The table below lists the maximum atomic spin moments of 10 crystals that contain chromium, calculated with LDA in VASP 6.6.1. These calculations start from structures relaxed with PBE. The mean atomic mass follows from the formula alone and is not computed.

```
crystal           mean atomic mass (u)  max. spin moment of an atom (μB)
Ta3Cr3C4 (P3m1)                     75                              1.10
NbCr2RuC2 (P4mm)                    54                              0.38
TiCrFe2S4 (P2/m)                    42                              2.69
Cr2CuS4 (P2/m)                      42                              2.60
Cr2CuS4 (spinel)                    42                              2.64
ZrVCr4C4 (C2/m)                     40                              0.00
TiCrS3 (R3c)                        39                              2.11
Cr3SnO8 (Pmmm)                      34                              2.08
MgCr2O4 (Cmcm)                      27                              2.62
Cr3SiO8 (Pmmm)                      26                              2.03
```

The maximum atomic spin moment ranges from 0.00 μB for ZrVCr4C4 to 2.69 μB for TiCrFe2S4. Plotting the mean atomic mass against the maximum atomic spin moment for these entries gives no recognizable trend. The 3 crystals that contain carbon have a mean maximum atomic spin moment of 0.49 μB. The others have a mean of 2.40 μB.